The table below lists the elastic constant C12 and minimum optical phonon frequency of 8 crystals of three elements, all calculated with PBE+D3(BJ) in VASP 6.6.1.

\begin{tabular}{lrrr}
\hline
crystal & structure & C12 (GPa) & min. optical phonon at Γ (cm⁻¹) \\
\hline
ZnSnO2 & P4mm & 84 & 144.54 \\
ReTeS & R3m & 19 & 104.64 \\
Mo3SnS8 & P-6m2 & 57 & 15.72 \\
Fe2PBr & P4mm & 86 & 115.89 \\
MgSnO2 & I4mm & 103 & 205.89 \\
ReTeS & P6\_3mc & 28 & 24.14 \\
CuSnO2 & I4mm & 108 & 158.60 \\
Hf2TiSe6 & P-3m1 & 22 & 20.90 \\
\hline
\end{tabular}

In most cases, the crystal with the higher minimum optical phonon frequency also has the higher elastic constant C12. The tendency does not hold for ReTeS (R3m) and Mo3SnS8. The minimum optical phonon frequency of ReTeS (R3m) is higher, 104.64 cm⁻¹ against 15.72 cm⁻¹, but its elastic constant C12, 19 GPa, is lower than that of Mo3SnS8, 57 GPa.

Of the crystals in the table, CuSnO2 has the highest elastic constant C12, 108 GPa, and ReTeS (R3m) has the lowest, 19 GPa. If we take only the 3 crystals that contain oxygen, we find a mean elastic constant C12 of 98 GPa, compared with 42 GPa for all others.